# Crystals that contain iodine compared by formation energy and mean nearest-neighbour distance

The values in the following table, the formation energy and mean nearest-neighbour distance of 8 crystals that contain iodine, were obtained from PET-OMat-S+D3(BJ) calculations in UPET 0.3.1. Only the mean atomic mass is not a calculated result. It is obtained from the formula.

| crystal | structure | formation energy (eV/atom) | mean atomic mass (u) | mean nearest-neighbour distance (Å) |
|---|---|---|---|---|
| Rb2SrSnIBr5 | Pmmm | -1.737 | 90.37 | 3.1567 |
| CdI2 | P-3m1 | -0.869 | 122.07 | 3.0009 |
| Mg2PbI3Br3 | Pm | -1.369 | 97.36 | 2.8789 |
| Mg2PbIBr5 | Pm | -1.476 | 86.91 | 2.8228 |
| Rb2Au2I5Cl | Cm | -0.978 | 123.48 | 2.7706 |
| LiAlI4 | P-4m2 | -0.886 | 90.25 | 2.6869 |
| InAgAsI | R3m | -0.232 | 106.13 | 2.6337 |
| SbAsS2I2 | Pmc2_1 | -0.452 | 85.77 | 2.6090 |

Among these crystals, Rb2SrSnIBr5 has the lowest formation energy, -1.737 eV/atom, and InAgAsI the highest, -0.232 eV/atom. On the whole, the mean nearest-neighbour distance is smaller where the formation energy is higher, although the rule is not strict. CdI2 and Mg2PbIBr5 provide a counterexample. The formation energy of CdI2 is higher (-0.869 eV/atom against -1.476 eV/atom), but the mean nearest-neighbour distance of CdI2 is larger (3.0009 Å against 2.8228 Å).